Gap between filled and empty levels and maximum atomic spin moment for point defects in crystals that contain sulfur

Below are gap between filled and empty levels and maximum atomic spin moment of 6 point defects in crystals that contain sulfur, all computed with r2SCAN+rVV10 in VASP. The geometries come from an earlier relaxation with r2SCAN+D3(BJ).

\begin{tabular}{lrrrr}
\hline
crystal & crystal structure & defect & gap between filled and empty levels (eV) & max. spin moment of an atom (μB) \\
\hline
TiSnS4 & P-3m1 & V-doped, cell of 24 atoms & 0.00 & 1.2 \\
Bi2S3 & R-3m & 4.76\% Sb & 0.00 & 0.2 \\
SnSeS & P2\_1/m & P-doped, cell of 24 atoms & 0.24 & 0.3 \\
SnS2 & CdI2 type & Bi-doped, cell of 27 atoms & 0.00 & 0.1 \\
Sb2S3 & Pnma & Bi-doped, cell of 40 atoms & 0.28 & 0.4 \\
SbSI & Pnma & Ge-doped, cell of 24 atoms & 0.32 & 0.2 \\
\hline
\end{tabular}

Maximum atomic spin moment and gap between filled and empty levels are not clearly related in these data.